Below you find the bulk modulus and formation energy for 12 crystals that contain platinum. The numbers are calculated values. We used PET-OMat-S in UPET.

```json
[
  {"crystal": "In2PtBi2 (C2/c)", "bulk modulus (GPa)": 53.8, "formation energy (eV/atom)": -0.19},
  {"crystal": "Zr2NiPtGe2 (P-4m2)", "bulk modulus (GPa)": 139.8, "formation energy (eV/atom)": -0.88},
  {"crystal": "Al6Co2NiCuPt2 (Pmm2)", "bulk modulus (GPa)": 160.8, "formation energy (eV/atom)": -0.66},
  {"crystal": "Ag2Au2Pt (P2/c)", "bulk modulus (GPa)": 131.9, "formation energy (eV/atom)": -0.05},
  {"crystal": "Fe2CoPt5 (I4/mmm)", "bulk modulus (GPa)": 180.3, "formation energy (eV/atom)": -0.20},
  {"crystal": "MnFe2Ni5Pt4 (Pmm2)", "bulk modulus (GPa)": 176.9, "formation energy (eV/atom)": -0.20},
  {"crystal": "LaPd2Pt3 (Cmmm)", "bulk modulus (GPa)": 150.1, "formation energy (eV/atom)": -0.69},
  {"crystal": "NiPd2PtSiGe3 (Pm)", "bulk modulus (GPa)": 130.8, "formation energy (eV/atom)": -0.43},
  {"crystal": "Al3Ga3CoNiPt2 (Pm)", "bulk modulus (GPa)": 132.1, "formation energy (eV/atom)": -0.60},
  {"crystal": "Ni3Pt (Cu3Au type)", "bulk modulus (GPa)": 206.8, "formation energy (eV/atom)": -0.07},
  {"crystal": "ThPtSn (half-Heusler)", "bulk modulus (GPa)": 110.6, "formation energy (eV/atom)": -1.07},
  {"crystal": "Fe2Pt2SnSb (R3m)", "bulk modulus (GPa)": 119.7, "formation energy (eV/atom)": -0.14}
]
```

The highest formation energy belongs to Ag2Au2Pt (-0.05 eV/atom). The lowest formation energy belongs to ThPtSn (-1.07 eV/atom). Knowing the bulk modulus of a crystal in this table does not tell you much about its formation energy. The 3 crystals that contain iron have a mean formation energy of -0.18 eV/atom. For the others the mean is -0.52 eV/atom. The bulk modulus of Ag2Au2Pt is 131.9 GPa, that of Al3Ga3CoNiPt2 is 132.1 GPa. These are close. Yet the formation energy is -0.05 eV/atom for Ag2Au2Pt and -0.60 eV/atom for Al3Ga3CoNiPt2.